# Films with (10-10) faces: calculated work function and density of states near the Fermi level

The work function and density of states near the Fermi level given here for 10 films with (10-10) faces were obtained by calculation, with LDA as the method and SIESTA 5.4.2 as the code. Structural relaxation was carried out earlier with r2SCAN, and the relaxed structures served as input for these calculations.

| crystal | crystal structure | film | work function (eV) | DOS within 0.2 eV of the Fermi level (states/eV per atom) |
|---|---|---|---|---|
| CaAs(10-10) | P-62m | 11.3 Å | 3.0 | 0.26 |
| CaCdPb(10-10) | P-62m | 13.3 Å | 2.8 | 0.36 |
| RhPb(10-10) | P6/mmm | 16.4 Å | 4.1 | 0.53 |
| VMoN2(10-10) | P-3m1 | 4.8 Å | 4.8 | 0.58 |
| NiSe(10-10) | NiAs type | 9.5 Å | 5.2 | 0.73 |
| CoCuSn2(10-10) | P-3m1 | 10.3 Å | 4.4 | 0.77 |
| BaMg2(10-10) | P6_3/mmc | 5.7 Å | 1.2 | 0.84 |
| Sc2Al(10-10) | P6_3/mmc | 8.4 Å | 3.3 | 1.08 |
| NiRuSi(10-10) | P-62m | 17.3 Å | 5.1 | 1.09 |
| ZrOs2(10-10) | P6_3/mmc | 4.5 Å | 3.6 | 1.29 |

Among all entries, NiSe(10-10) shows the largest work function and BaMg2(10-10) the smallest work function, with values of 5.2 eV and 1.2 eV respectively. The values for density of states near the Fermi level and work function appear unrelated in this table. Although the density of states near the Fermi level of Sc2Al(10-10) (1.08 states/eV per atom) is close to that of NiRuSi(10-10) (1.09 states/eV per atom), their work function differs clearly, at 3.3 eV against 5.1 eV.